**Memo on Debye temperature, longitudinal speed of sound and band gap of crystals that contain cadmium**

The Debye temperature, longitudinal speed of sound and band gap of 9 crystals that contain cadmium are tabulated below. I obtained them from calculations with PBEsol, carried out in the unnamed code. Measured band gaps are usually larger than those calculated with PBEsol.

```
crystal	elastic Debye temperature (K)	longitudinal speed of sound (km/s)	band gap (eV)
Cd8CuPt3 (Pm-3m)	134.3	3.2	0.00
Zn2Cd3Te3S2 (R3m)	193.7	3.6	0.00
Mg2ZnCdSe4 (P3m1)	218.1	4.1	1.26
SrLi2CdSb2 (Pmc2_1)	186.1	3.1	0.42
BaCd2Sb2 (P-3m1)	168.2	3.1	0.00
ZnCd3Te2S2 (Cmm2)	198.2	3.7	0.48
Cd3Hg2Te5 (R3m)	149.5	3.0	0.00
Cd5Se2S3 (I-4m2)	202.4	3.9	0.72
CdPbSe2 (P4/mmm)	210.8	3.5	0.00
```

The longitudinal speed of sound ranges from 3.0 km/s for Cd3Hg2Te5 to 4.1 km/s for Mg2ZnCdSe4. In general, a higher Debye temperature goes with a higher longitudinal speed of sound in this set, with some exceptions. I find that CdPbSe2 and ZnCd3Te2S2 break the tendency. CdPbSe2 has the higher Debye temperature (210.8 K to 198.2 K), while its longitudinal speed of sound, 3.5 km/s, is lower than that of ZnCd3Te2S2, 3.7 km/s. Crystals that contain selenium (3 of them) average 3.8 km/s in longitudinal speed of sound, while the remaining ones average 3.3 km/s.